We calculated elastic constant C44, volume per atom and elastic constant C13 for 15 crystals that contain molybdenum. The runs used LDA in VASP. Results are in the table.

```
crystal    structure  C44 (GPa)  volume per atom (Å³)  C13 (GPa)
CrWMo2N4       P-3m1        244                  9.29     242.05
WMo3N4         P-6m2        252                  9.74     238.89
ZrMo2N3       P6_322        232                 10.35     202.05
Li2ZrMoO6        R-3         93                 10.46     109.45
TaMoC2         P-6m2        176                 10.59     176.39
ZrMoCN          P3m1        148                 10.73     176.52
MoSiGe          I4mm        178                 13.87      99.11
Al5AgWMo      P4/mmm         95                 14.94      77.35
TiMo2      CdI2 type         90                 15.00     193.73
TiTaW2Mo4     P4/mmm         95                 15.33     181.31
NbMo2         I4/mmm         87                 15.82     165.99
MoS2        P6_3/mmc         21                 17.02      11.92
MoSn2         P6_222         78                 18.77      93.56
MoAsBr           R3m         25                 19.27      25.36
MoTeSe         P-6m2         24                 21.64      14.74
```

The trend is negative. Crystals whose volume per atom is larger usually show a lower elastic constant C44. An exception: MoSiGe has a larger volume per atom than Li2ZrMoO6 (13.87 Å³, 10.46 Å³), but a higher elastic constant C44 (178 GPa, 93 GPa). ZrMo2N3 (10.35 Å³) and Li2ZrMoO6 (10.46 Å³) are close in volume per atom. Their elastic constant C44 values, 232 GPa and 93 GPa, are well apart.

The calculations say nothing about whether all these crystals can be made. Some exist only on paper.